The following table collects the calculated c-axis lattice thermal conductivity at 300 K and mean nearest-neighbour distance of 6 crystals that contain aluminium. The calculations were carried out in UPET 0.3.1 at the PET-OMAD-S level. Unlike the other columns, the mean atomic mass is obtained from the formula and not from calculation.

| crystal | structure | mean atomic mass (u) | c-axis lattice thermal conductivity at 300 K (W/(m K)) | mean nearest-neighbour distance (Å) |
|---|---|---|---|---|
| Al2GaSb3 | I-4m2 | 81.49 | 29.0 | 2.657 |
| Mg2AlAgSe4 | I-42m | 62.42 | 2.5 | 2.469 |
| AlGa3P4 | I-42m | 45.01 | 47.3 | 2.357 |
| Sc2AlIn2N5 | R-3m | 41.66 | 6.2 | 2.215 |
| AlB2AsP2 | I-4m2 | 30.91 | 65.7 | 2.078 |
| LiAlO2 | R-3m | 16.48 | 8.3 | 1.961 |

Each crystal occupies the same position in the ranking by mean atomic mass as in the ranking by mean nearest-neighbour distance. The largest mean nearest-neighbour distance in the table belongs to Al2GaSb3, with 2.657 Å, and the smallest to LiAlO2, with 1.961 Å.